## Volume per atom and lattice parameter c for a set of crystals of space group Pca2_1

For 7 crystals of space group Pca2_1, the volume per atom and lattice parameter c were calculated with PET-OMat-S+D3(BJ), using UPET, and the results are collected in the following table. It should be kept in mind that the mean atomic mass depends only on the formula and is not a computed result.

\begin{tabular}{lrrr}
\hline
crystal & volume per atom (Å³) & c (Å) & mean atomic mass (u) \\
\hline
ZrSe2 & 22.6 & 6.424 & 83 \\
HfO2 & 11.1 & 5.054 & 70 \\
IrSbTe & 21.9 & 6.408 & 147 \\
IrSbSe & 19.8 & 6.194 & 131 \\
CdHgS2 & 25.6 & 6.804 & 94 \\
IrSbS & 18.3 & 6.038 & 115 \\
LiSiNO & 9.7 & 4.747 & 16 \\
\hline
\end{tabular}

When the crystals are sorted by volume per atom, they fall in exactly the same order as when sorted by lattice parameter c, without exception.